**Calculated defect formation energy, outward shift of the neighbours and maximum atomic spin moment for a set of point defects in crystals that contain nitrogen**

The table lists defect formation energy, outward shift of the neighbours and maximum atomic spin moment for 8 point defects in crystals that contain nitrogen, calculated at the PBEsol level with VASP 6.6.1.

| crystal | crystal structure | defect | defect formation energy (eV) | mean outward shift of neighbours (Å) | max. spin moment of an atom (μB) |
|---|---|---|---|---|---|
| Ca2HN | P-3m1 | H vacancy, cell of 35 atoms | 1.03 | 0.029 | 0.022 |
| CaCN2 | R-3m | C vacancy, −0.5% biaxial strain in the (0001) plane, cell of 31 atoms | 3.40 | -0.597 | 0.489 |
| Si3N4 | P31c | N vacancy (site 4 of 4), cell of 27 atoms | 3.77 | -0.086 | 0.107 |
| ScAl4InN6 | P3m1 | N vacancy (site 5 of 6), cell of 35 atoms | 4.29 | -0.067 | 0.153 |
| ScInN2 | P2/m | In vacancy (site 1 of 2), cell of 23 atoms | 4.84 | 0.094 | 0.189 |
| GaAl3N4 | P-43m | N vacancy, cell of 31 atoms | 5.34 | -0.026 | 0.155 |
| Mg2SiSnN4 | I-4 | Mg vacancy (site 2 of 2), cell of 31 atoms | 5.71 | 0.198 | 0.327 |
| Si5GeN8 | Pm | Si-on-N antisite (site 8 of 8), cell of 28 atoms | 8.44 | 0.268 | 0.230 |

Crystals with a higher defect formation energy mostly have a larger outward shift of the neighbours as well. Compared with the H vacancy in Ca2HN, the N vacancy in Si3N4 has a higher defect formation energy, 3.77 eV against 1.03 eV, but a smaller outward shift of the neighbours, -0.086 Å against 0.029 Å. The mean outward shift of the neighbours is 0.127 Å for the 3 crystals that contain silicon and -0.113 Å for all others.